The table below lists substitution energy and density of states near the Fermi level for 13 point defects in crystals that contain carbon. All values were calculated with PBE in SIESTA.

```
crystal    crystal structure                                                               defect  substitution energy (eV)  DOS within 0.4 eV of the Fermi level (states/eV per atom)
Hf2Ti2C3N               R-3m                                           Nb-doped, cell of 32 atoms                      0.35                                                       0.18
Ge3C                    P3m1                                            N-doped, cell of 36 atoms                     -0.58                                                       0.21
In2CO                   P3m1                                           Cl-doped, cell of 36 atoms                      1.78                                                       0.17
Ti5C2N3                 C2/m                                           Pb-doped, cell of 30 atoms                      9.61                                                       0.37
La2C3                  I-43d                                            P-doped, cell of 40 atoms                     -1.33                                                       0.52
Zr6CN3                    R3                                            S-doped, cell of 30 atoms                      1.09                                                       0.53
LiB2C4                  Cmmm                                           Cl-doped, cell of 28 atoms                      1.89                                                       0.07
Si9C                   I-4m2                                            P-doped, cell of 50 atoms                     -0.03                                                       0.10
TaC              zinc blende                                            N-doped, cell of 32 atoms                     -1.89                                                       0.37
Ti5CN4                  I4/m                                           Mo-doped, cell of 30 atoms                      2.65                                                       0.39
TaNb2C3                P-3m1                                           Ti-doped, cell of 24 atoms                     -0.82                                                       0.35
WC                   WC type  P-doped, +0.5% biaxial strain in the (0001) plane, cell of 36 atoms                      1.07                                                       0.14
Si4Ge3C                P-43m                                           Pb-doped, cell of 32 atoms                      1.66                                                       0.13
```

There is no clear link between density of states near the Fermi level and substitution energy among these crystals. Split the table by whether the crystals contain titanium. The 3 that do average 4.20 eV in substitution energy, the others 0.28 eV.